### Surface energy and mean nearest-neighbour distance across a set of films with (100) faces

The table covers 10 films with (100) faces. For each one it lists the surface energy and mean nearest-neighbour distance, as calculated in UPET with PET-MAD-S 1.6.

| crystal | crystal structure | film | surface energy (J/m²) | mean nearest-neighbour distance (Å) |
|---|---|---|---|---|
| Zr2Au(100) | I4/mmm | 8.3 Å | 2.0 | 2.90 |
| AgAu3(100) | I4/mmm | 8.1 Å | 1.0 | 2.87 |
| SrSnP(100) | P4/nmm | 4.3 Å | 0.7 | 2.59 |
| TiCu(100) | P4/nmm | 6.2 Å | 2.3 | 2.55 |
| Al4CuIr(100) | I422 | 6.0 Å | 1.8 | 2.45 |
| TiSi2(100) | Fddd | 3.6 Å | 2.0 | 2.42 |
| Co2SiGe(100) | P2_1 | 4.5 Å | 1.6 | 2.33 |
| CrP2(100) | C2/m | 7.1 Å | 1.6 | 2.30 |
| TaNbN(100) | P4/nmm | 7.9 Å | 2.9 | 2.13 |
| LiAgF2(100) | Pmn2_1 | 7.8 Å | 0.4 | 1.94 |

The largest mean nearest-neighbour distance in the table belongs to Zr2Au(100), at 2.90 Å, and the smallest to LiAgF2(100), at 1.94 Å. Sorting the table by mean nearest-neighbour distance does not put the surface energy in any recognisable order.